The table lists density, volume per atom and minimum optical phonon frequency for 8 crystals that contain sodium, calculated with PET-MAD-S 1.6 in UPET. Unlike the other quantities, the mean atomic mass requires no calculation of the crystal. It is fixed by the formula.

```
crystal   structure  density (g/cm³)  volume per atom (Å³)  mean atomic mass (u)  min. optical phonon at Γ (cm⁻¹)
Na4BN2Cl     P4/mmm              1.3                25.894                  20.8                            94.25
Na5LiSe6      P-62m              3.3                25.037                  49.6                           -43.22
Na2PtSi2      P-3m1              3.4                28.842                  59.4                            52.51
Na2TaNO6        R32              3.9                14.265                  33.7                          -196.73
NaSb         P4/mmm              4.7                25.724                  72.4                           119.51
Na2TlBC2      P-6m2              5.2                15.132                  47.5                          -138.97
Na2PtF6       P-3m1              5.3                12.368                  39.4                          -109.76
NaBi         P4/mmm              6.8                28.322                 116.0                           109.68
```

Volume per atom ranges from 12.368 Å³ for Na2PtF6 to 28.842 Å³ for Na2PtSi2. Crystals with a larger volume per atom mostly have a higher minimum optical phonon frequency as well. The tendency does not hold for Na2PtSi2 compared with NaSb. Although the volume per atom of Na2PtSi2 is larger (28.842 Å³ against 25.724 Å³), its minimum optical phonon frequency, 52.51 cm⁻¹, is lower than the 119.51 cm⁻¹ of NaSb.

Remark on the phonon table: frequencies below zero stand for imaginary modes, and a structure that has them is not stable in the given form.